The following table covers 8 crystals that contain gallium. Their band gap and mean nearest-neighbour distance are not measured values but results of LDA calculations that I carried out with Quantum ESPRESSO.

| crystal | structure | band gap (eV) | mean nearest-neighbour distance (Å) |
|---|---|---|---|
| ScGaO3 | R3c | 4.17 | 1.943 |
| GaAl3N4 | Pm-3m | 1.82 | 2.033 |
| GaInN2 | R-3m | 0.53 | 2.168 |
| Ga4Sb3P | P-43m | 0.00 | 2.476 |
| GaGeTe | R-3m | 0.00 | 2.483 |
| Ti2Ga | P6_3/mmc | 0.00 | 2.590 |
| GaAs | rock salt | 0.00 | 2.630 |
| YGa | Cmcm | 0.00 | 2.767 |

A larger mean nearest-neighbour distance usually goes with a smaller band gap in this table. Of the crystals in the table, YGa has the largest mean nearest-neighbour distance (2.767 Å) and ScGaO3 the smallest (1.943 Å).

Calculations with LDA generally give band gaps below the measured values.